**Computed values for crystals that contain magnesium: bulk modulus and band gap**

For 7 crystals that contain magnesium we have calculated the bulk modulus and band gap with r2SCAN, using the unnamed plane-wave code, and the results are collected in the following table. Unlike the other columns, the mean atomic mass is not calculated but follows from the formula alone.

```
crystal                   bulk modulus (GPa)  band gap (eV)  mean atomic mass (u)
MgAl2O4 (spinel)                         201            6.2                 20.32
MgO2H2 (P-3m1)                            46            5.2                 11.66
MgO (P6_3/mmc)                           137            4.1                 20.15
KMgF3 (cubic perovskite)                  78            8.2                 24.08
ScAlMgO4 (R3m)                           180            5.1                 22.89
MgCO3 (R-3c)                             113            5.8                 16.86
MgSe (P6_3mc)                             50            3.4                 51.64
```

The bulk modulus spans a range from 46 GPa for MgO2H2 up to 201 GPa for MgAl2O4. The bulk modulus and the band gap do not appear to be related in any clear way for these crystals.